We ran r2SCAN+D3(BJ) calculations in VASP for 10 point defects in crystals that contain sulfur and report their density of states near the Fermi level and defect formation energy in the following table.

| crystal | crystal structure | defect | DOS within 0.4 eV of the Fermi level (states/eV per atom) | defect formation energy (eV) |
|---|---|---|---|---|
| TaMoSe2S2 | P-6m2 | Se vacancy, cell of 23 atoms | 0.41 | 3.202 |
| ZrHfTe2S2 | Pm | H interstitial, cell of 25 atoms | 0.25 | 0.989 |
| PtSeS | P-3m1 | Se-on-S antisite, cell of 24 atoms | 0.12 | 0.045 |
| Sn2TeSeS2 | P3m1 | Te vacancy, cell of 23 atoms | 0.24 | 0.719 |
| TiWMo2S8 | P-6m2 | H interstitial, cell of 37 atoms | 0.28 | 1.500 |
| TaSn2Se4S2 | P3m1 | Se vacancy (site 3 of 4), cell of 35 atoms | 0.26 | 1.602 |
| NbW2MoS8 | Pmm2 | W vacancy (site 1 of 2), cell of 23 atoms | 0.52 | 6.554 |
| Nb2Se3S | P3m1 | Nb vacancy (next to 6 Se), cell of 23 atoms | 0.54 | 4.580 |
| TaWSeS3 | P3m1 | Cu interstitial, cell of 37 atoms | 0.41 | 1.396 |
| Zr3Te2S4 | P3m1 | S vacancy (site 2 of 4), cell of 35 atoms | 0.30 | 4.370 |

At the top of the range in defect formation energy sits the W vacancy in NbW2MoS8 with 6.554 eV, and at the bottom the Se-on-S antisite in PtSeS with 0.045 eV. As a rule, the density of states near the Fermi level tends to be higher where the defect formation energy is higher. Against the tendency, the density of states near the Fermi level of the Se vacancy in TaSn2Se4S2 is lower than that of the Cu interstitial in TaWSeS3 (0.26 states/eV per atom against 0.41 states/eV per atom), even though the Se vacancy in TaSn2Se4S2 has the higher defect formation energy (1.602 eV against 1.396 eV). Keep in mind that these are neutral defects, and that their energies assume atoms are exchanged with the pure elements.